Lattice parameter a and density of states near the Fermi level calculated for crystals of space group P3m1

Calculations with rev-vdW-DF2 in VASP provided the lattice parameter a and density of states near the Fermi level of the 17 crystals of space group P3m1 listed here.

| crystal | a (Å) | DOS within 0.2 eV of the Fermi level (states/eV per atom) |
|---|---|---|
| PtSnSe3S | 3.765 | 0.098 |
| Ge2BiSbSe5 | 4.056 | 0.125 |
| InB2SbN2 | 2.801 | 0.127 |
| Ge2SnC3 | 2.966 | 0.192 |
| Zn3SiSe | 4.056 | 0.220 |
| Ti2PtSe4S2 | 3.555 | 0.259 |
| MoSnSe4 | 3.628 | 0.301 |
| TiMoSe2S2 | 3.308 | 0.330 |
| TaSnSe2S2 | 3.597 | 0.359 |
| Pb3SeC | 3.817 | 0.392 |
| Mo2SeS3 | 3.209 | 0.398 |
| ZnGe2SnTe5 | 4.227 | 0.530 |
| NbMo2Te4Se2 | 3.505 | 0.536 |
| Cu2SnPbTe5 | 4.130 | 0.589 |
| ZrTaTeSe3 | 3.620 | 0.617 |
| Cu2SnPbS5 | 3.712 | 0.701 |
| TiReTe2S2 | 3.462 | 0.895 |

TiReTe2S2 shows the highest density of states near the Fermi level in the table, 0.895 states/eV per atom, while PtSnSe3S shows the lowest, 0.098 states/eV per atom. Within this set, knowing the lattice parameter a of a crystal says little about its density of states near the Fermi level.

Although the lattice parameter a of PtSnSe3S (3.765 Å) is close to that of Cu2SnPbS5 (3.712 Å), their density of states near the Fermi level differs clearly: 0.098 states/eV per atom against 0.701 states/eV per atom. Crystals that contain tellurium, 5 in this table, reach a mean density of states near the Fermi level of 0.633 states/eV per atom. The remaining crystals have a mean of 0.292 states/eV per atom.